# Young's modulus and lattice parameter a of crystals of space group P-43m that contain nitrogen

Calculated with LDA in CP2K 2026.2: Young's modulus and lattice parameter a for 11 crystals of space group P-43m that contain nitrogen. The mean atomic mass is fixed by the formula and is not a result of the runs.

| crystal | mean atomic mass (u) | Young's modulus (GPa) | a (Å) |
|---|---|---|---|
| B4AsN3 | 20.0 | 584.94 | 3.91 |
| B4P3N | 18.8 | 440.09 | 4.28 |
| B4As3N | 35.3 | 364.86 | 4.46 |
| TiAl3N4 | 23.1 | 248.74 | 4.39 |
| Al4PN3 | 22.6 | 227.11 | 4.61 |
| ScAl3N4 | 22.7 | 218.41 | 4.46 |
| In3BN4 | 51.4 | 217.71 | 4.61 |
| AlIn3N4 | 53.4 | 178.52 | 4.80 |
| Ga4P3N | 48.2 | 153.01 | 5.17 |
| Al4P3N | 26.9 | 149.70 | 5.14 |
| Sc3AlN4 | 27.2 | 138.79 | 4.69 |

The Young's modulus of B4AsN3, 584.94 GPa, is the highest in the table. That of Sc3AlN4, 138.79 GPa, is the lowest. On the whole, Young's modulus runs against lattice parameter a: the larger the lattice parameter a, the lower the Young's modulus, with exceptions. One exception: the lattice parameter a of Ga4P3N is larger than that of Sc3AlN4, 5.17 Å against 4.69 Å, yet its Young's modulus, 153.01 GPa, is higher than 138.79 GPa.